### Table of Young's modulus and formation energy for crystals that contain lithium

This table covers 15 crystals that contain lithium. Its columns hold the Young's modulus and formation energy, which we obtain from SevenNet-0+D3(BJ) calculations in SevenNet 0.13.0. Calculations of this kind do not tell us whether all of these crystals can be made. Some of them exist only on paper.

| crystal | structure | Young's modulus (GPa) | formation energy (eV/atom) |
|---|---|---|---|
| LiAgAu2I8 | P-1 | 13.2 | -0.58 |
| LiAgAu2Br8 | P-1 | 14.6 | -0.64 |
| LiAgAu2Cl8 | P-1 | 12.2 | -0.71 |
| Li3PSe3S | Cm | 14.2 | -0.83 |
| SrLi3ScTe4 | P-43m | 18.0 | -0.95 |
| Li2HgGeO4 | C222_1 | 59.2 | -1.62 |
| LiInO2 | P4/nmm | 96.9 | -1.72 |
| LiInO2 | P4_12_12 | 58.8 | -1.76 |
| Li8GeO6 | R-3 | 158.1 | -2.02 |
| LiTa2AuO6 | R3 | 75.2 | -2.23 |
| Li3Cl2F | I4/mmm | 58.6 | -2.26 |
| Li2AlGaO4 | C222_1 | 103.2 | -2.46 |
| KLiTa2O6 | Pmm2 | 211.1 | -2.73 |
| NaLi7F8 | Fm-3m | 97.8 | -2.95 |
| LiLa4GaO8 | C2/m | 150.5 | -3.12 |

Crystals with a higher Young's modulus mostly have a lower formation energy. LiInO2 (P4/nmm) and Li3Cl2F break the tendency. The Young's modulus is higher for LiInO2 (P4/nmm) (96.9 GPa, against 58.6 GPa), while the formation energy is higher for LiInO2 (P4/nmm) (-1.72 eV/atom, against -2.26 eV/atom).

The trend fails for Li8GeO6 and NaLi7F8 too. Here Li8GeO6 carries the higher Young's modulus (158.1 GPa against 97.8 GPa), while the formation energy of Li8GeO6, -2.02 eV/atom, is higher than the -2.95 eV/atom of NaLi7F8. With a Young's modulus of 96.9 GPa for LiInO2 (P4/nmm) and 97.8 GPa for NaLi7F8, the two are close. Their formation energy is not: -1.72 eV/atom and -2.95 eV/atom.